### Elemental crystals: volume per atom and density

Below are volume per atom and density for 11 elemental crystals. All values come from RPBE calculations run in VASP 6.6.1.

```
crystal        volume per atom (Å³)  density (g/cm³)
Si (bcc)                      14.73             3.17
Mn (I4_1/amd)                 11.82             7.72
Ge (C2/c)                     19.82             6.08
Se (Pm-3m)                    23.42             5.60
As (hcp)                      19.64             6.33
Fe (P6/mmm)                   11.40             8.13
Mn (P6_3/mmc)                 11.13             8.20
Ge (I4/mmm)                   20.15             5.99
V (Pm-3n)                     14.06             6.02
Cu (P6_3/mmc)                 12.47             8.46
Al (fcc)                      16.75             2.67
```

The density ranges from 2.67 g/cm³ for Al to 8.46 g/cm³ for Cu. Most crystals with a higher density have a smaller volume per atom, with some exceptions.

Compare Ge (C2/c) and Si. With 6.08 g/cm³, the density of Ge (C2/c) is higher than the 3.17 g/cm³ of Si, yet its volume per atom, 19.82 Å³, is larger than 14.73 Å³. The higher density of Ge (C2/c) comes from the mass of its atoms. They weigh 72.63 u on average, against 28.09 u for Si. This more than offsets the larger volume per atom of Ge (C2/c), because density is mean atomic mass over volume per atom. A further case is Ge (I4/mmm) against Al. Although Ge (I4/mmm) has the higher density (5.99 g/cm³ versus 2.67 g/cm³), its volume per atom is larger, at 20.15 Å³ compared with 16.75 Å³ for Al. Density is mean atomic mass over volume per atom. For Ge (I4/mmm), the mean atomic mass is 72.63 u, against 26.98 u for Al. This is why Ge (I4/mmm) is the denser of the two, even though its atoms take up more room. With densities of 5.99 g/cm³ and 6.02 g/cm³, Ge (I4/mmm) and V are close in density. Their volumes per atom, 20.15 Å³ and 14.06 Å³, differ clearly.